## Tabulated band gaps of crystals of the ReO3 type

For 7 crystals of the ReO3 type, the band gaps were calculated with HSEsol in VASP 6.6.1. The results are given in the following table. The crystal structures used here had previously been relaxed with PBE. The mean atomic mass listed in the table is obtained from the formula and not from the calculations.

```
crystal  mean atomic mass (u)  band gap (eV)
LaF3                    48.98           8.81
WO3                     57.96           1.36
AlF3                    20.99           9.72
YF3                     36.48           9.28
ScF3                    25.49           8.59
InF3                    42.95           5.75
WS3                     70.00           0.00
```

The largest band gap in the table belongs to AlF3 (9.72 eV). The smallest belongs to WS3 (0.00 eV). The data indicate that band gap and mean atomic mass tend to move in opposite directions. A larger band gap is mostly accompanied by a lower mean atomic mass. One exception is LaF3, compared with ScF3. Although the band gap of LaF3 is larger (8.81 eV against 8.59 eV), its mean atomic mass (48.98 u) is higher than that of ScF3 (25.49 u). Going down the group for the one changing element, the band gap varies without a consistent direction: ScF3 8.59 eV, YF3 9.28 eV, LaF3 8.81 eV.